Below are 9 point defects in crystals that contain zinc. For each one the table gives the change in volume per atom and density of states near the Fermi level, as calculated with r2SCAN in GPAW.

```
crystal    crystal structure                      defect  change in volume (%)  DOS within 0.4 eV of the Fermi level (states/eV per atom)
ZnAg3               P6_3/mmc                      25% Cu                 -0.82                                                       0.28
LiZn3               P6_3/mmc                    16.7% Ag                  3.70                                                       0.26
ZnCu               CsCl type                      25% Li                 -1.03                                                       0.26
Zn3Pt3Sn2               Pmm2                    16.7% Al                  0.80                                                       0.28
ZnCuO2                   R3m                      25% In                  4.89                                                       0.46
Y2Zn17                  R-3m                    5.88% Ni                 -1.48                                                       0.34
HfZn2            cubic Laves                      25% Cu                 -2.23                                                       0.94
Zn3Al5                  P2/m                    16.7% Mg                  2.62                                                       0.32
ZnGeH6                   R-3  Li-doped, cell of 32 atoms                -10.15                                                       0.11
```

For change in volume per atom, the extremes are ZnCuO2 with 25% In (4.89 %), with the largest value, and Li-doped ZnGeH6 (-10.15 %), with the smallest value. For these crystals, density of states near the Fermi level and change in volume per atom do not follow each other in any clear way.